Calculated values of elastic constant C33, longitudinal speed of sound and shear modulus are tabulated for 12 crystals of space group R3m that contain oxygen. The method is MACE-MPA-0 and the program MACE 0.3.16. Bear in mind that some of these crystals exist only on paper, and calculations like these cannot tell whether all of them can be made.

```
crystal      C33 (GPa)  longitudinal speed of sound (km/s)  shear modulus (GPa)
Ca2Zn2CdO5      142.24                                5.10                   19
Sc3ZnGaCdO8     246.20                                6.80                   56
Zn2CdCu2O5      189.78                                5.02                   24
CaPt3PbO8       111.39                                4.12                   29
CaZnO2          153.48                                5.57                   21
SrTiO3          237.04                                6.60                   64
Zn3Ga2O6        258.87                                6.15                   47
YInSeO           71.13                                3.98                   25
ZrHfCO          386.95                                5.98                  104
ZrHfNO          342.48                                5.57                   70
Zn3CdSiSnO8     204.31                                5.58                   25
MgScGaO4        229.85                                7.57                   63
```

Where the shear modulus is higher, the elastic constant C33 is mostly higher too. Compare CaPt3PbO8 with Zn2CdCu2O5: the shear modulus is 29 GPa and 24 GPa respectively, so CaPt3PbO8 has the higher shear modulus, yet its elastic constant C33 is lower (111.39 GPa against 189.78 GPa). The extremes of shear modulus are ZrHfCO with 104 GPa and Ca2Zn2CdO5 with 19 GPa. Averaged over the 3 crystals that contain calcium, the shear modulus is 23 GPa, against 53 GPa for the rest.